Lattice parameter a, density and density of states near the Fermi level for a set of crystals of space group P4/mmm that contain nitrogen

For 9 crystals of space group P4/mmm that contain nitrogen, the lattice parameter a, density and density of states near the Fermi level were calculated with SIESTA 5.4.2 at the WC level and are given in the table. The mean atomic mass depends only on the formula and is therefore not a calculated result.

| crystal | a (Å) | density (g/cm³) | DOS within 0.2 eV of the Fermi level (states/eV per atom) | mean atomic mass (u) |
|---|---|---|---|---|
| Cd3BN3 | 3.32 | 6.943 | 0.083 | 56 |
| Zr3HfN4 | 3.22 | 8.936 | 0.305 | 64 |
| Zr3TiN4 | 3.19 | 6.879 | 0.359 | 47 |
| TiTaCN | 3.08 | 10.267 | 0.361 | 64 |
| TiNbCN | 3.09 | 6.687 | 0.379 | 42 |
| ZrTiN2 | 3.13 | 6.415 | 0.404 | 42 |
| TiNbN2 | 3.06 | 6.938 | 0.461 | 42 |
| TiVCN | 2.95 | 5.657 | 0.506 | 31 |
| Cu2PbPN | 3.88 | 8.036 | 0.577 | 76 |

The lattice parameter a and the mean atomic mass tend to increase together: crystals with a larger lattice parameter a mostly have a higher mean atomic mass. This does not hold for Zr3TiN4 and TiTaCN: Zr3TiN4 has the larger lattice parameter a of the two, 3.19 Å compared with 3.08 Å, while its mean atomic mass of 47 u is lower than the 64 u of TiTaCN. Separating the 6 crystals that contain titanium from the others gives mean lattice parameters a of 3.08 Å and 3.47 Å, respectively.